Calculated ionisation energy, maximum atomic spin moment and electron affinity of films that contain oxygen

The table lists 7 films that contain oxygen with their ionisation energy, maximum atomic spin moment and electron affinity. We calculate all values with r2SCAN in the unnamed plane-wave code. All structures are first relaxed with PBE. Only then do we compute the values.

```json
[
  {"crystal": "NaFeO2(11-20)", "crystal structure": "R-3m", "film": "4.6 Å", "ionisation energy (eV)": 3.611, "max. spin moment of an atom (μB)": 3.4, "electron affinity (eV)": 3.52},
  {"crystal": "MgCoO2(100)", "crystal structure": "Pmn2_1", "film": "6.6 Å", "ionisation energy (eV)": 4.104, "max. spin moment of an atom (μB)": 2.4, "electron affinity (eV)": 3.22},
  {"crystal": "Ni2O3(0001)", "crystal structure": "R-3c", "film": "6.6 Å", "ionisation energy (eV)": 5.590, "max. spin moment of an atom (μB)": 1.2, "electron affinity (eV)": 5.53},
  {"crystal": "TiVO4(100)", "crystal structure": "I-4m2", "film": "7.5 Å", "ionisation energy (eV)": 4.792, "max. spin moment of an atom (μB)": 0.8, "electron affinity (eV)": 4.78},
  {"crystal": "Cu2P2O7(110)", "crystal structure": "C2/m", "film": "10.4 Å", "ionisation energy (eV)": 6.940, "max. spin moment of an atom (μB)": 0.7, "electron affinity (eV)": 6.25},
  {"crystal": "Li2VO3(010)", "crystal structure": "Cc", "film": "4.2 Å", "ionisation energy (eV)": 3.433, "max. spin moment of an atom (μB)": 0.7, "electron affinity (eV)": 2.64},
  {"crystal": "TiTaO4(110)", "crystal structure": "I4_1md", "film": "4.8 Å", "ionisation energy (eV)": 4.191, "max. spin moment of an atom (μB)": 0.6, "electron affinity (eV)": 4.05}
]
```

The electron affinity and the ionisation energy tend to rise together. A larger electron affinity usually goes with a higher ionisation energy. An exception is NaFeO2(11-20) against MgCoO2(100). Its electron affinity is larger (3.52 eV against 3.22 eV), yet its ionisation energy is lower (3.611 eV against 4.104 eV). Cu2P2O7(110) has the highest ionisation energy in the table, at 6.940 eV. Li2VO3(010) has the lowest, at 3.433 eV.